The following table gives the substitution energy and change in volume per atom of 9 hafnium-doped crystals, as calculated in UPET 0.3.1 with PET-OMat-S.

```
crystal     crystal structure                      defect  substitution energy (eV)  change in volume (%)
LaSi2                I4_1/amd  Hf-doped, cell of 30 atoms                     1.985                -2.630
YSc2AlN4                 P2/m  Hf-doped, cell of 32 atoms                    -1.323                -1.897
Ce2YO3                  P-3m1  Hf-doped, cell of 24 atoms                     1.292                -1.492
Zr3TiO8                 I-42m  Hf-doped, cell of 48 atoms                    -0.281                -0.215
Zr4WC5                   R-3m  Hf-doped, cell of 40 atoms                    -0.170                -0.029
CuScO2               P6_3/mmc  Hf-doped, cell of 32 atoms                     0.445                 0.459
NbCrW2P2                 P4mm  Hf-doped, cell of 24 atoms                    -0.051                 1.002
Ti2NbMoSi4               Pmm2  Hf-doped, cell of 32 atoms                     0.347                 1.306
TiTaC2                   Pmmn  Hf-doped, cell of 32 atoms                     0.010                 1.316
```

The change in volume per atom does not follow the substitution energy in any clear way across this set. Taking the 3 crystals that contain titanium as one group, their mean change in volume per atom is 0.802 %. The remaining crystals have a mean of -0.764 %. The energies listed assume neutral defects and atoms exchanged with the pure elements.